We calculated the work function and mean nearest-neighbour distance of 7 films that contain barium with PBE, using the unnamed plane-wave code, and collect the results here.

```
crystal,crystal structure,film,work function (eV),mean nearest-neighbour distance (Å)
BaCaSb4(010),–,"9 Å, Ba at the surface",2.82,3.04
Ba2PdO3(100),Immm,7.7 Å,1.98,2.19
Ba3Al2Si2(010),Immm,5.1 Å,2.16,2.82
BaCaZr2Si4(010),–,"8 Å, Ba at the surface",2.84,2.67
BaCu(10-10),P6_3/mmc,11.6 Å,2.66,2.86
Ba2N(11-20),R-3m,8.1 Å,1.92,2.52
BaAu2PbO4(010),C2/m,5.7 Å,4.61,2.08
```

In this table, BaCaSb4(010) has the largest mean nearest-neighbour distance, at 3.04 Å, and BaAu2PbO4(010) the smallest, at 2.08 Å. We see no clear trend linking the work function to the mean nearest-neighbour distance in this set.